Calculations with PBEsol in Quantum ESPRESSO 7.5 provide the elastic constant C44, band gap and mean nearest-neighbour distance of the 14 crystals with the rock-salt structure shown in the table below. With PBEsol, calculated band gaps tend to fall below the measured values.

\begin{tabular}{lrrr}
\hline
crystal & C44 (GPa) & band gap (eV) & mean nearest-neighbour distance (Å) \\
\hline
BP & 57 & 0.000 & 2.15 \\
GaP & 19 & 0.000 & 2.54 \\
KF & 14 & 6.190 & 2.65 \\
GeS & 36 & 0.000 & 2.67 \\
LiBr & 20 & 4.979 & 2.71 \\
MnTe & 22 & 0.000 & 2.81 \\
ZnTe & 17 & 0.000 & 2.83 \\
NaBr & 9 & 4.059 & 2.97 \\
ScBi & 21 & 0.000 & 2.97 \\
CsF & 8 & 5.405 & 2.97 \\
KBr & 5 & 4.340 & 3.27 \\
RbBr & 4 & 4.227 & 3.42 \\
TlI & 3 & 1.754 & 3.44 \\
CsBr & 3 & 4.345 & 3.59 \\
\hline
\end{tabular}

A higher elastic constant C44 is, for the most part, accompanied by a smaller mean nearest-neighbour distance. ScBi departs from this trend. Its elastic constant C44 is higher than that of KF (21 GPa against 14 GPa), yet its mean nearest-neighbour distance is larger (2.97 Å against 2.65 Å). Separating out the 5 crystals that contain bromine gives a mean elastic constant C44 of 8 GPa for this group and 22 GPa for the others.